A table of band gap and ionisation energy for films with (010) faces that contain oxygen

We report the band gap and ionisation energy of 7 films with (010) faces that contain oxygen, calculated at the PBEsol level with CP2K. Before the present calculations, each structure was relaxed with r2SCAN.

| crystal | crystal structure | film | band gap (eV) | ionisation energy (eV) |
|---|---|---|---|---|
| CsO(010) | Immm | 6.4 Å | 0.7 | 1.84 |
| Na3In2CoO6(010) | C2/m | 9.4 Å | 0.5 | 3.75 |
| Nb2O5(010) | Pmmn | 6.4 Å | 1.8 | 5.89 |
| TaNbO5(010) | P2_1/m | 5.7 Å | 2.2 | 6.21 |
| LiHC2O2(010) | P-1 | 9.4 Å | 3.0 | 6.27 |
| Sc2HfGeO7(010) | Cm | 8.8 Å | 3.9 | 6.71 |
| TaVO5(010) | P2_1/m | 3.7 Å | 1.8 | 6.91 |

Where the ionisation energy is higher, the band gap is usually larger too. An exception is TaVO5(010), whose ionisation energy of 6.91 eV exceeds that of LiHC2O2(010) (6.27 eV), yet whose band gap (1.8 eV) is smaller than that of LiHC2O2(010) (3.0 eV). Ionisation energies range from 1.84 eV for CsO(010) to 6.91 eV for TaVO5(010).